Maximum atomic spin moments of crystals of space group P-4m2: calculated values

This table contains 6 crystals of space group P-4m2. Their maximum atomic spin moments were computed in VASP with PBEsol. Before the values were calculated, the structures were relaxed with PBE. The mean atomic mass is included for reference and follows from the formula rather than from the calculations.

```
crystal	max. spin moment of an atom (μB)	mean atomic mass (u)
Mn3AgN	3.165	57.3
Mn3PdN	3.156	57.0
FeCoNi3Pt3	3.020	109.5
V3Mn3Ga2N2	2.112	48.5
Ti3VO8	0.932	26.9
TaCo3Rh3W	0.081	106.3
```

No consistent trend of the maximum atomic spin moment with the mean atomic mass could be identified in the table.